For 11 crystals that contain gallium, the following table gives the mean nearest-neighbour distance and formation energy as calculated with MACE-MPA-0 in MACE 0.3.16. We take the mean atomic mass directly from the formula rather than from the calculations.

| crystal | structure | mean nearest-neighbour distance (Å) | mean atomic mass (u) | formation energy (eV/atom) |
|---|---|---|---|---|
| Ga4P3N | Pm-3m | 2.47 | 48.2 | 0.14 |
| GaIn3N4 | R3m | 2.10 | 58.8 | -0.04 |
| NaGa6Pd | P4/mmm | 2.66 | 68.5 | -0.28 |
| AlGa2SbAs2 | C2 | 2.52 | 73.0 | -0.30 |
| Ga3AsP2 | C222_1 | 2.40 | 57.7 | -0.41 |
| Al2GaNi4Ge | P4/mmm | 2.51 | 53.9 | -0.44 |
| GaInCuO4 | R3m | 2.00 | 44.6 | -1.48 |
| YSc4GaN6 | C2 | 2.22 | 35.2 | -1.53 |
| AlGaIn2O6 | R3 | 1.98 | 42.2 | -2.11 |
| YGa3B4O12 | R32 | 1.52 | 26.7 | -2.53 |
| CaLaGaO4 | I4mm | 2.09 | 44.7 | -2.88 |

Where the mean atomic mass is higher, the formation energy is mostly higher too. The tendency does not hold for AlGa2SbAs2 and Ga4P3N. With 73.0 u against 48.2 u, AlGa2SbAs2 has the higher mean atomic mass, yet its formation energy is lower: -0.30 eV/atom against 0.14 eV/atom. A close match in mean atomic mass, 44.6 u for GaInCuO4 and 44.7 u for CaLaGaO4, comes here with a clear gap in formation energy, -1.48 eV/atom against -2.88 eV/atom. Some of these crystals exist only on paper, and calculations of this kind do not show which of them can be made.